Runs with PBEsol in GPAW 26.7.0 give the bulk modulus, Fermi velocity, maximum zone-centre phonon frequency without LO shift and Young's modulus of 10 crystals of space group Cmmm shown below.

\begin{tabular}{lrrrr}
\hline
crystal & bulk modulus (GPa) & mean Fermi velocity (×10⁵ m/s) & max. phonon at Γ, no LO shift (cm⁻¹) & Young's modulus (GPa) \\
\hline
TaW3 & 293 & 7.5 & 212.64 & 345.95 \\
NbW3 & 285 & 7.5 & 230.69 & 339.17 \\
NbWMo2 & 264 & 7.4 & 253.51 & 308.16 \\
NbMo3 & 253 & 7.1 & 263.97 & 288.85 \\
TiMo3 & 230 & 4.5 & 260.69 & 249.17 \\
NbSi & 178 & 7.1 & 408.73 & 205.12 \\
Ti2AlGa & 126 & 3.3 & 346.56 & 181.67 \\
Cu3Rh & 192 & 3.8 & 277.25 & 180.93 \\
TiNbGe2 & 147 & 4.1 & 287.71 & 167.08 \\
AgMo & 195 & 5.6 & 211.42 & 157.45 \\
\hline
\end{tabular}

Crystals with a higher bulk modulus tend to have a higher Fermi velocity as well. Not every pair follows the rule. The bulk modulus of TiMo3 is higher than that of NbSi, 230 GPa against 178 GPa, yet its Fermi velocity, 4.5 ×10⁵ m/s, is lower than that of NbSi, 7.1 ×10⁵ m/s. The bulk modulus hardly separates Cu3Rh (192 GPa) from AgMo (195 GPa), yet the Fermi velocity does: 3.8 ×10⁵ m/s for the first, 5.6 ×10⁵ m/s for the second. Of the crystals listed, 3 contain titanium. Their mean Fermi velocity is 4.0 ×10⁵ m/s, that of the others 6.6 ×10⁵ m/s.